### A comparison of change in volume per atom and distance to the site's neighbours for indium-doped crystals

This table gives calculated values of the change in volume per atom and distance to the site's neighbours for 10 indium-doped crystals, with every calculation done in GPAW 26.7.0 at the r2SCAN level.

```
crystal    crystal structure                      defect  change in volume (%)  mean distance to neighbours (Å)
Ti3Al               P6_3/mmc  In-doped, cell of 24 atoms                 1.406                           2.9058
SiGe7                   P3m1  In-doped, cell of 32 atoms                 1.810                           2.5622
AlGeP                   P3m1  In-doped, cell of 24 atoms                 1.925                           2.5758
Cd4Se3S                P-43m  In-doped, cell of 32 atoms                 1.113                           2.6209
MgZnCd2O4                 Pm  In-doped, cell of 32 atoms                 2.173                           2.0783
Ge                  P6_3/mmc  In-doped, cell of 32 atoms                 1.454                           2.5563
ZnCd3O4                P-43m  In-doped, cell of 32 atoms                 2.039                           2.0789
ZnHgTeS                  R3m  In-doped, cell of 28 atoms                 1.056                           2.6059
SiC              zinc blende  In-doped, cell of 32 atoms                 3.072                           2.1405
Si3N4                 P6_3/m  In-doped, cell of 28 atoms                 4.864                           2.0181
```

In most cases, the crystals with a larger change in volume per atom are the ones whose distance to the site's neighbours is smaller, so the two properties tend to change in opposite directions. Not all crystals fit this pattern, as the case of In-doped Ti3Al and In-doped ZnHgTeS shows: the change in volume per atom of In-doped Ti3Al is larger (1.406 % against 1.056 %), while its distance to the site's neighbours is larger (2.9058 Å against 2.6059 Å). Likewise, when In-doped AlGeP is compared with In-doped Ge, the change in volume per atom is larger for In-doped AlGeP (1.925 % rather than 1.454 %), and yet its distance to the site's neighbours is larger (2.5758 Å rather than 2.5563 Å). Of all the crystals in the table, In-doped Si3N4 has the largest change in volume per atom at 4.864 %, while In-doped ZnHgTeS has the smallest change in volume per atom at 1.056 %. Taking only the 3 crystals that contain silicon, the mean change in volume per atom is 3.249 %, while for the remaining crystals it is 1.595 %.